We report here the shear modulus, volume per atom and effective hole mass of 10 crystals that contain aluminium. Each value comes from a PBE calculation run in VASP.

```
crystal,shear modulus (GPa),volume per atom (Å³),hole mass (mₑ)
SrHfAl2O6 (P4/mmm),131.3,10.220,0.8
Sc2AlBiO6 (R-3),69.7,12.665,2.5
Al2CS (R3m),58.5,15.710,0.5
AlGa4P5 (I-4m2),50.4,20.869,0.2
Al3Ga3AsP5 (Pmm2),47.6,21.298,0.3
AlGa2AsP2 (Imm2),46.4,21.746,0.2
Al7As5P2 (R3m),41.8,22.745,0.3
Al5GaAs5P (Pmm2),41.2,23.101,0.3
Al4Ga2SbAs4P (C222),38.8,24.147,0.2
AlInCu2Se4 (P-3m1),13.0,25.000,0.6
```

Sorting the crystals by volume per atom gives exactly the reverse of the order by shear modulus, with no exception. Among these crystals, SrHfAl2O6 has the highest shear modulus (131.3 GPa), while AlInCu2Se4 has the lowest (13.0 GPa).